### A table of crystals of space group P3m1 with their density and mean nearest-neighbour distance

Here are 16 crystals of space group P3m1 together with their density and mean nearest-neighbour distance. These values are calculated, not measured: the method is SevenNet-l3i5, and the program is SevenNet 0.13.0. The mean atomic mass listed here follows from the formula and does not depend on the calculations.

<table>
<tr><th>crystal</th><th>density (g/cm³)</th><th>mean atomic mass (u)</th><th>mean nearest-neighbour distance (Å)</th></tr>
<tr><td>MgSn2Pb3Se6</td><td>6.76</td><td>113.1</td><td>2.9973</td></tr>
<tr><td>In2AgAu6Pd</td><td>12.98</td><td>162.6</td><td>2.7547</td></tr>
<tr><td>InCu7Ag2Sn2</td><td>9.00</td><td>84.4</td><td>2.6591</td></tr>
<tr><td>GaIn2As3</td><td>5.23</td><td>87.4</td><td>2.5878</td></tr>
<tr><td>Hf3NbFe8</td><td>10.67</td><td>89.6</td><td>2.5793</td></tr>
<tr><td>MgZnSeS</td><td>3.55</td><td>50.2</td><td>2.4506</td></tr>
<tr><td>AlGa2AsP2</td><td>3.88</td><td>50.5</td><td>2.3921</td></tr>
<tr><td>In3P2N</td><td>5.21</td><td>70.1</td><td>2.3651</td></tr>
<tr><td>La2LuScO6</td><td>6.81</td><td>59.4</td><td>2.2405</td></tr>
<tr><td>AlInSbN</td><td>5.13</td><td>69.4</td><td>2.1759</td></tr>
<tr><td>LiNbO2</td><td>5.19</td><td>33.0</td><td>2.0985</td></tr>
<tr><td>Ga2PN</td><td>4.71</td><td>46.1</td><td>2.0853</td></tr>
<tr><td>Sc2GaN3</td><td>4.08</td><td>33.6</td><td>2.0399</td></tr>
<tr><td>Al3PN2</td><td>2.90</td><td>23.3</td><td>1.9767</td></tr>
<tr><td>Al5GaN6</td><td>3.70</td><td>24.1</td><td>1.9105</td></tr>
<tr><td>TiSiSn2O8</td><td>2.45</td><td>36.8</td><td>1.7484</td></tr>
</table>

There is a clear tendency here: where the density is higher, the mean atomic mass is usually higher too. A departure from this is found for LiNbO2 and MgZnSeS. Although the density of LiNbO2 is higher (5.19 g/cm³ versus 3.55 g/cm³), its mean atomic mass is lower (33.0 u versus 50.2 u). Why is MgZnSeS less dense than LiNbO2 when its atoms are heavier? Its volume per atom of 23.5 Å³ is enough larger than the 10.6 Å³ of LiNbO2 to outweigh the extra mass. If we sort by density, In2AgAu6Pd comes out on top with 12.98 g/cm³ and TiSiSn2O8 ends up last with 2.45 g/cm³. Calculations like these do not show whether all of these crystals can be made, and some of them exist only on paper.